The values in this table come from LDA calculations in VASP 6.6.1 and cover the volume per atom, effective electron mass, minimum direct gap and density of 8 crystals of space group Pmmm.

\begin{tabular}{lrrrr}
\hline
crystal & volume per atom (Å³) & electron mass (mₑ) & minimum direct gap (eV) & density (g/cm³) \\
\hline
Na4BrCl3 & 20.297 & 0.3 & 3.336 & 2.85 \\
BaSrZrSnO6 & 13.750 & 0.4 & 3.918 & 6.41 \\
RbPbI2Br & 40.791 & 0.2 & 1.940 & 5.10 \\
BaSrZrTiO6 & 13.001 & 0.6 & 2.386 & 5.88 \\
K2PtSeS & 23.910 & 0.5 & 1.581 & 5.34 \\
Si2GeSnO8 & 9.130 & 0.3 & 2.590 & 5.69 \\
Rb4BrCl3 & 28.276 & 0.3 & 4.463 & 3.88 \\
Si2SnPbO8 & 10.162 & 0.2 & 1.046 & 6.95 \\
\hline
\end{tabular}

The table shows a tendency for the volume per atom to decrease as the density increases. The tendency does not hold between BaSrZrSnO6 and Si2GeSnO8: the density is 6.41 g/cm³ for BaSrZrSnO6 and 5.69 g/cm³ for Si2GeSnO8, but the volume per atom is 13.750 Å³ for BaSrZrSnO6 and 9.130 Å³ for Si2GeSnO8, so BaSrZrSnO6 has the larger volume per atom. BaSrZrSnO6 has the larger volume per atom, yet it is denser than Si2GeSnO8. Its atoms are heavier on average, 53 u against 31 u, and since density is the mean atomic mass divided by the volume per atom, this accounts for the difference. Na4BrCl3 marks the lower end of the density values with 2.85 g/cm³, and Si2SnPbO8 the upper end with 6.95 g/cm³.

Measured volumes are usually slightly larger than those from LDA, so LDA densities are usually slightly too high. These results do not establish that every crystal listed can be synthesised. Some are known only as calculated structures.